### A table of c-axis Drude plasma energy and product of resistivity and mean free path for crystals that contain sodium

The table below lists the c-axis Drude plasma energy and product of resistivity and mean free path of 8 crystals that contain sodium, all calculated with PBEsol in the unnamed code.

\begin{tabular}{lrrr}
\hline
crystal & structure & c-axis Drude plasma energy (eV) & resistivity × mean free path (×10⁻¹⁶ Ω m²) \\
\hline
NaZnSb & P4/nmm & 0.524 & 85.203 \\
Na2F & CdI2 type & 0.880 & 28.189 \\
NaTiSe2 & R-3m & 0.948 & 21.796 \\
NaSiSn & P4/nmm & 1.036 & 19.758 \\
NaTiS2 & R-3m & 1.040 & 16.264 \\
Na2In & I4/mcm & 8.158 & 15.574 \\
NaAlGa & P4/nmm & 3.392 & 15.521 \\
Na2Au & I4/mcm & 8.049 & 15.264 \\
\hline
\end{tabular}

- The product of resistivity and mean free path and the c-axis Drude plasma energy tend to move in opposite directions: where the product of resistivity and mean free path is larger, the c-axis Drude plasma energy is usually lower.
- One exception is Na2In compared with NaAlGa. Its product of resistivity and mean free path of 15.574 ×10⁻¹⁶ Ω m² exceeds the 15.521 ×10⁻¹⁶ Ω m² of NaAlGa, while its c-axis Drude plasma energy of 8.158 eV is higher than the 3.392 eV of NaAlGa.
- The c-axis Drude plasma energy ranges from 0.524 eV for NaZnSb up to 8.158 eV for Na2In.
- A similar product of resistivity and mean free path does not guarantee a similar c-axis Drude plasma energy. For NaAlGa and Na2Au the product of resistivity and mean free path is 15.521 ×10⁻¹⁶ Ω m² and 15.264 ×10⁻¹⁶ Ω m², but the c-axis Drude plasma energy is 3.392 eV and 8.049 eV.